Below, the table shows the elastic constant C13, elastic constant C33 and Young's modulus of 16 crystals that contain gadolinium, as we calculate them with SevenNet-0 in SevenNet.

| crystal | structure | C13 (GPa) | C33 (GPa) | Young's modulus (GPa) |
|---|---|---|---|---|
| GdYN2 | P4/mmm | 92 | 266.72 | 213.16 |
| GdGaO3 | R3c | 75 | 139.45 | 162.59 |
| Ce2GdO3 | P-3m1 | 138 | 224.86 | 158.57 |
| LaGdP2O8 | I-4m2 | 86 | 302.40 | 107.29 |
| LaGdAs2O8 | I-4m2 | 83 | 261.51 | 105.60 |
| GdLuO3 | P3m1 | 99 | 172.76 | 90.79 |
| SrGdCu10 | P6/mmm | 75 | 165.40 | 88.63 |
| LaGdO3 | P3m1 | 79 | 140.67 | 79.51 |
| GdMn2AlAs | I4mm | 65 | 130.75 | 66.82 |
| GdScTe2 | R-3m | 52 | 67.39 | 60.95 |
| GdPtBi | P4_2/mmc | 72 | 138.96 | 58.12 |
| Gd2GaAu2P | P-6m2 | 76 | 93.11 | 55.93 |
| Gd2GaAu2As | P-6m2 | 68 | 82.79 | 54.41 |
| NaGdSeS | R3m | 22 | 53.76 | 52.36 |
| Gd2GaAu2Sb | P-6m2 | 61 | 55.92 | 51.46 |
| Gd2AuSb4 | P-4m2 | 54 | 67.94 | 37.02 |

At 213.16 GPa, the Young's modulus of GdYN2 is the highest Young's modulus in the table. The lowest Young's modulus belongs to Gd2AuSb4, with 37.02 GPa. As a rule, the table shows a higher elastic constant C33 for crystals whose Young's modulus is higher. The trend breaks for GdGaO3 and LaGdAs2O8. Although the Young's modulus of GdGaO3 is higher (162.59 GPa, compared with 105.60 GPa for LaGdAs2O8), the elastic constant C33 of GdGaO3 is lower (139.45 GPa, compared with 261.51 GPa). For the Young's modulus, we find a mean of 49.70 GPa among the 4 crystals that contain gold and a mean of 103.70 GPa among the others.